### Computed density, band gap and volume per atom for a set of crystals that contain scandium

Calculated values of density, band gap and volume per atom are reported here for 12 crystals that contain scandium. They were obtained with the unnamed plane-wave code at the PBE level. The mean atomic mass is fixed by the chemical formula and is therefore not a result of the calculations.

```
crystal        structure  density (g/cm³)  band gap (eV)  volume per atom (Å³)  mean atomic mass (u)
ScTaPb2O6          Fm-3m            8.886            2.6                13.759                    74
ScNbPb2O6           Pmm2            7.413            2.4                14.521                    65
La2ScFeO6         P4/mmm            6.327            0.0                12.457                    47
LuScS2            P4/mmm            6.293            0.0                18.736                    71
Sc2TaNbO8             C2            6.032            3.3                11.281                    41
Sc3GaInN5             Cm            5.619            1.5                11.508                    39
ScInO3               R3c            5.488            2.7                12.573                    42
NaSc3HgSb2As2       Cmm2            4.551            0.2                30.479                    84
YSc4AlN6            C2/m            4.520            0.2                11.626                    32
Sc3GaO6               R3            4.367            4.3                11.429                    30
Sc2O3              P-3m1            4.084            3.4                11.215                    28
ScInTeS2            Imm2            3.462            1.6                33.714                    70
```

The volume per atom ranges from 11.215 Å³ for Sc2O3 to 33.714 Å³ for ScInTeS2. There is a broad tendency for the volume per atom to increase with the mean atomic mass: entries with a higher mean atomic mass mostly show a larger volume per atom. A comparison of ScTaPb2O6 and ScInTeS2 runs against this tendency. ScTaPb2O6 has the higher mean atomic mass of the two (74 u against 70 u), while its volume per atom (13.759 Å³) is smaller than that of ScInTeS2 (33.714 Å³).

As is usual for PBE, the calculated band gaps are expected to be smaller than those obtained from measurement. It should be borne in mind that these calculations give no indication of whether every crystal listed can be synthesised. Some are known only as hypothetical structures.